The following table contains the densities of states near the Fermi level of 11 crystals that contain vanadium. These values were obtained by calculation with PBEsol, run in GPAW 26.7.0. The crystal structures had been relaxed with PBE before these calculations were made. The mean atomic mass was determined from the chemical formula and not from the calculations.

```
crystal	mean atomic mass (u)	DOS within 0.2 eV of the Fermi level (states/eV per atom)
NbV2 (P-3m1)	64.93	1.67
V3Ge (Pm-3n)	56.36	1.50
Ti2V3Mo3 (Pmm2)	67.05	1.22
V2S5 (I4/mmm)	37.45	0.67
V3GeS4O (P-6m2)	41.08	0.63
Ti2VMoSi4 (Pmm2)	44.37	0.59
VSi2 (P6_222)	35.70	0.57
VW2N3 (R32)	76.77	0.55
VMo2N3 (R32)	47.48	0.54
La2VCrO6 (P4/mmm)	47.68	0.37
TaVS8 (P422)	48.84	0.32
```

Knowing the mean atomic mass of a crystal in this table gave little indication of its density of states near the Fermi level. The highest density of states near the Fermi level in the table was that of NbV2 (1.67 states/eV per atom), and the lowest was that of TaVS8 (0.32 states/eV per atom). The calculations said nothing about whether all of these crystals could be made. Several of them had only been proposed on paper.